We computed the band gap and lattice parameter c of 7 crystals of space group P4/nmm that contain arsenic at the LDA level in SIESTA, and the table gathers the values.

| crystal | band gap (eV) | c (Å) |
|---|---|---|
| NaZnAs | 0.6 | 6.890 |
| TiVAs | 0.0 | 7.871 |
| NaMgAs | 1.1 | 7.009 |
| SrCdAsF | 1.0 | 8.833 |
| NaFeAs | 0.0 | 6.703 |
| BaZnAsF | 0.3 | 9.240 |
| ZnSbAsO | 0.0 | 8.795 |

The lattice parameter c is largest for BaZnAsF (9.240 Å) and smallest for NaFeAs (6.703 Å). The lattice parameter c and the band gap do not appear to be related in any systematic way here. The 3 crystals that contain sodium have a mean lattice parameter c of 6.867 Å, compared with 8.685 Å for the rest.